**Minimum direct gaps of crystals that contain selenium, calculated values**

This entry collects the minimum direct gaps of 16 crystals that contain selenium. The values are results of PBEsol calculations performed with FLEUR. The crystal structures had previously been relaxed with PBE+D3(BJ), and these calculations were made on the relaxed structures. The column of mean atomic mass is derived from the chemical formulae rather than from the calculations.

```
crystal,minimum direct gap (eV),mean atomic mass (u)
WSe2 (P6_3/mmc),1.557,113.93
WMoSeS3 (Cm),1.479,75.82
WMoSe4 (P-6m2),1.336,99.28
Al2TeSe (R3m),1.181,65.13
Ga2SeS (P-6m2),0.936,62.62
Mo2TeSe2S (P3m1),0.844,84.92
SnSeS (P2_1/m),0.801,76.58
SnSe2 (CdI2 type),0.732,92.22
WMoSe2S2 (P-6m2),0.703,83.64
GaSe (R3m),0.672,74.35
HfPtSe2S2 (P2/m),0.598,99.27
WMoTe2Se2 (P-6m2),0.584,115.49
GaInSe2 (P-6m2),0.396,85.62
Ga4TeSe2S (P3m1),0.309,74.56
InSe (P6_3/mmc),0.273,96.90
InSe (R3m),0.205,96.90
```

No clear relation between the mean atomic mass and the minimum direct gap can be discerned in this table. The 3 crystals that contain indium have a mean minimum direct gap of 0.291 eV, while the remaining crystals have a mean of 0.902 eV.

WMoSe4 and HfPtSe2S2 have nearly the same mean atomic mass (99.28 u and 99.27 u) but clearly different values of minimum direct gap (1.336 eV and 0.598 eV). The minimum direct gap ranges from 0.205 eV for InSe (R3m) to 1.557 eV for WSe2.